### Calculated mean nearest-neighbour distance and formation energy of crystals of space group P3m1

The table below lists the mean nearest-neighbour distance and formation energy of 16 crystals of space group P3m1, as calculated with r2SCAN+rVV10 in the unnamed code. Unlike the other columns, the mean atomic mass derives from the chemical formula alone.

| crystal | mean atomic mass (u) | mean nearest-neighbour distance (Å) | formation energy (eV/atom) |
|---|---|---|---|
| Y2Bi2NCl | 107.54 | 2.827 | -0.90 |
| HfPtTe2Se2 | 131.12 | 2.666 | -0.82 |
| HfCuN2 | 67.51 | 2.005 | -0.79 |
| HfSnTe2Se2 | 118.39 | 2.773 | -0.75 |
| Ga4TeSe2S | 74.56 | 2.453 | -0.61 |
| Zn5HgTe3Se3 | 95.60 | 2.524 | -0.55 |
| Sc2GaInGe4Te10 | 102.28 | 2.874 | -0.47 |
| Pt4SeS3O4 | 84.96 | 2.218 | -0.47 |
| Al4In2Sb3N3 | 62.07 | 2.280 | -0.33 |
| Ga3InGeTe7 | 107.48 | 2.808 | -0.22 |
| BiSbTe2 | 146.48 | 3.054 | -0.16 |
| Ta2Re2Te7Se | 142.21 | 2.711 | -0.14 |
| Pt2Re2Te7Se | 144.56 | 2.673 | 0.03 |
| BiPTe2 | 123.79 | 2.886 | 0.04 |
| Si3GeSnC3 | 38.95 | 1.991 | 0.35 |
| Si2SnC3 | 35.15 | 1.873 | 0.55 |

In general, crystals with a higher mean atomic mass also have a larger mean nearest-neighbour distance, although the relation is not strict. One exception is HfPtTe2Se2, compared with Sc2GaInGe4Te10. Although the mean atomic mass of HfPtTe2Se2 is higher (131.12 u against 102.28 u), its mean nearest-neighbour distance (2.666 Å) is smaller than that of Sc2GaInGe4Te10 (2.874 Å). The largest mean nearest-neighbour distance in the table belongs to BiSbTe2 (3.054 Å). The smallest belongs to Si2SnC3 (1.873 Å).

Calculations of this kind do not establish whether all of these crystals can be made, and some of them exist only on paper.